### The minimum direct gap, lattice parameter a and density of crystals of space group R-3 that contain oxygen from calculation

For 10 crystals of space group R-3 that contain oxygen, the table gives the minimum direct gap, lattice parameter a and density as calculated with LAK in VASP 6.6.1. The mean atomic mass is not computed but derived from the chemical formula.

```
crystal    minimum direct gap (eV)  a (Å)  mean atomic mass (u)  density (g/cm³)
SrSnB2O6                     5.239  4.979                    32             4.46
CaSnB2O6                     5.185  4.890                    28             4.13
MgSnB2O6                     4.918  4.728                    26             4.48
BaSnB2O6                     4.865  5.067                    37             4.74
La2MgSiO6                    4.736  5.432                    43             6.28
MgTiO3                       4.053  5.085                    24             3.84
SrSnO3                       3.983  5.641                    51             5.63
CdTiO3                       3.602  5.307                    42             5.63
TiMnO3                       2.167  5.172                    30             4.52
Na2PdO6                      0.876  5.946                    28             4.06
```

The minimum direct gap is largest for SrSnB2O6 (5.239 eV) and smallest for Na2PdO6 (0.876 eV). The crystals with a larger minimum direct gap mostly have a smaller lattice parameter a.

One exception is SrSnB2O6, whose minimum direct gap (5.239 eV) is larger than that of MgSnB2O6 (4.918 eV) while its lattice parameter a (4.979 Å) is larger than that of MgSnB2O6 (4.728 Å). Going down the group in MgSnB2O6 4.918 eV, CaSnB2O6 5.185 eV, SrSnB2O6 5.239 eV, BaSnB2O6 4.865 eV, with only one element replaced, the minimum direct gap shows no consistent direction. Averaged over the 4 crystals that contain boron, the minimum direct gap is 5.052 eV. The remaining crystals average 3.236 eV.